Computed Fermi velocity and density of states near the Fermi level for a set of crystals with the fcc structure

The table lists the Fermi velocity and density of states near the Fermi level of 14 crystals with the fcc structure, calculated with PBE in FLEUR. Prior to these calculations, all structures were relaxed with LDA.

<table>
<tr><th>crystal</th><th>mean Fermi velocity (×10⁵ m/s)</th><th>DOS within 0.2 eV of the Fermi level (states/eV per atom)</th></tr>
<tr><td>Ag</td><td>14.415</td><td>0.26</td></tr>
<tr><td>Mn</td><td>4.274</td><td>1.38</td></tr>
<tr><td>Au</td><td>13.569</td><td>0.28</td></tr>
<tr><td>Ru</td><td>7.091</td><td>1.03</td></tr>
<tr><td>W</td><td>5.107</td><td>1.22</td></tr>
<tr><td>In</td><td>15.300</td><td>0.43</td></tr>
<tr><td>Co</td><td>3.908</td><td>1.09</td></tr>
<tr><td>Mo</td><td>5.749</td><td>1.20</td></tr>
<tr><td>Al</td><td>14.732</td><td>0.37</td></tr>
<tr><td>Fe</td><td>3.876</td><td>1.55</td></tr>
<tr><td>Ti</td><td>3.755</td><td>1.56</td></tr>
<tr><td>Ni</td><td>3.041</td><td>1.53</td></tr>
<tr><td>Cu</td><td>11.009</td><td>0.29</td></tr>
<tr><td>Pt</td><td>4.369</td><td>1.75</td></tr>
</table>

Of all entries, Pt has the highest density of states near the Fermi level, at 1.75 states/eV per atom, and Ag the lowest, at 0.26 states/eV per atom. In general, a higher Fermi velocity goes with a lower density of states near the Fermi level in this table, although the relation does not hold for every pair. One deviation is found for In and Au. The Fermi velocity is 15.300 ×10⁵ m/s for In and 13.569 ×10⁵ m/s for Au, while the density of states near the Fermi level is 0.43 states/eV per atom and 0.28 states/eV per atom, so the density of states near the Fermi level of In is higher despite its higher Fermi velocity. Another exception is given by Pt and Ni. Although the Fermi velocity of Pt is higher than that of Ni (4.369 ×10⁵ m/s against 3.041 ×10⁵ m/s), the density of states near the Fermi level of Pt is higher (1.75 states/eV per atom against 1.53 states/eV per atom).